**Calculated maximum atomic spin moment and density of states near the Fermi level for point defects in crystals that contain cobalt**

This update covers 12 point defects in crystals that contain cobalt, with the maximum atomic spin moment and density of states near the Fermi level of each calculated with LDA in VASP. All geometries come from an earlier relaxation with PBEsol.

| crystal | crystal structure | defect | max. spin moment of an atom (μB) | DOS within 0.4 eV of the Fermi level (states/eV per atom) |
|---|---|---|---|---|
| Nb2Co7Mo4 | R3m | 25% Fe | 1.6 | 1.36 |
| Fe3CoNi4Pd4 | Pmm2 | 16.7% Mn | 3.0 | 1.02 |
| ThCo2Si2 | I4/mmm | As-doped, cell of 25 atoms | 0.5 | 0.81 |
| Co | fcc | Ca-doped, cell of 27 atoms | 1.6 | 1.22 |
| NbCo2Ni | P4/mmm | 25% Zr | 0.4 | 0.90 |
| MnAlCo2 | Heusler | Cu-doped, cell of 32 atoms | 2.6 | 0.83 |
| AlCo2 | P-3m1 | Al vacancy, cell of 35 atoms | 1.6 | 1.15 |
| CoPt | P4/mmm | Pt vacancy, cell of 31 atoms | 1.8 | 1.36 |
| Fe2Co3Cu3 | P4mm | 16.7% Zn | 2.5 | 0.96 |
| FeCo | CsCl type | W-doped, cell of 32 atoms | 2.5 | 1.20 |
| TaCo2 | cubic Laves | W-doped, cell of 24 atoms | 0.2 | 1.45 |
| Co9Pd5 | P3m1 | 11.1% Fe | 2.5 | 1.17 |

None of the other crystals reaches the density of states near the Fermi level of W-doped TaCo2, which is 1.45 states/eV per atom, and none goes below that of As-doped ThCo2Si2, which is 0.81 states/eV per atom. As far as this table goes, the density of states near the Fermi level and the maximum atomic spin moment look unrelated.